The minimum direct gap, ionisation energy and electron affinity of films with (001) faces compared

The minimum direct gap, ionisation energy and electron affinity of 11 films with (001) faces were calculated with r2SCAN in VASP, and the results are collected in the following table. We start from structures that had already been relaxed with PBE.

| crystal | crystal structure | film | minimum direct gap (eV) | ionisation energy (eV) | electron affinity (eV) |
|---|---|---|---|---|---|
| GeO2(001) | Pa-3 | 7.1 Å | 2.011 | 8.36 | 6.36 |
| SiO2(001) | – | 9 Å, O at the surface | 4.107 | 8.50 | 4.42 |
| Ag2CO3(001) | P2_1/m | 5.0 Å | 2.129 | 6.01 | 4.21 |
| ZnO(001) | rock salt | 13.0 Å | 2.524 | 5.38 | 4.16 |
| HfGeO4(001) | I4_1/a | 7.9 Å | 4.256 | 7.91 | 3.91 |
| SnSe(001) | rock salt | 9.1 Å | 0.510 | 4.29 | 3.82 |
| Ge(001) | P4_32_12 | 7.2 Å, H-capped | 1.784 | 5.37 | 3.65 |
| PbSe(001) | rock salt | 18.6 Å | 1.177 | 4.69 | 3.52 |
| Si3Ge(001) | C2/m | 6.7 Å, H-capped | 2.046 | 5.34 | 3.44 |
| TaAlO4(001) | C2/m | 12.4 Å | 4.427 | 7.16 | 2.84 |
| MgO(001) | rock salt | 4.2 Å | 3.928 | 5.53 | 1.60 |

The ionisation energy and the minimum direct gap tend to rise together: where the ionisation energy is higher, the minimum direct gap is usually larger too. GeO2(001) and MgO(001) go against this tendency. GeO2(001) has the higher ionisation energy (8.36 eV against 5.53 eV), yet its minimum direct gap is smaller: 2.011 eV against 3.928 eV. A similar ionisation energy does not guarantee a similar minimum direct gap. For GeO2(001) and SiO2(001) the ionisation energy is 8.36 eV and 8.50 eV, but the minimum direct gap is 2.011 eV and 4.107 eV.